# Table of volume per atom and density for crystals that contain selenium

The values in the table are computed ones: the volume per atom and density of 10 crystals that contain selenium, from PBEsol runs in VASP 6.6.1. The mean atomic mass is not a calculated property here. It is taken straight from the composition given by the formula.

```
crystal            volume per atom (Å³)  mean atomic mass (u)  density (g/cm³)
CuBiSeO (P4/nmm)                   16.9                 91.87              9.0
MgSe (rock salt)                   20.2                 51.64              4.2
As2Se (I4_1/amd)                   21.1                 76.27              6.0
NaScSe2 (C2/m)                     22.5                 56.47              4.2
ZnSe2 (I-42d)                      23.5                 74.44              5.3
LiBiSe2 (P-1)                      24.7                 93.47              6.3
CaSe (I4/mmm)                      25.8                 59.52              3.8
SnSe (P4mm)                        26.3                 98.84              6.2
Tl2GeSe4 (P4/mmm)                  27.0                113.90              7.0
In5AgSe8 (P-42m)                   27.9                 93.84              5.6
```

The density spans the range from 3.8 g/cm³ for CaSe to 9.0 g/cm³ for CuBiSeO. A higher density is usually found in the crystals with a higher mean atomic mass, although not in every case. Compare SnSe with CuBiSeO. Although SnSe has a higher mean atomic mass (98.84 u versus 91.87 u), its density is lower (6.2 g/cm³ versus 9.0 g/cm³). The atoms of SnSe occupy 26.3 Å³ each on average, against 16.9 Å³ for CuBiSeO. That extra room is enough to make SnSe less dense, despite its heavier atoms.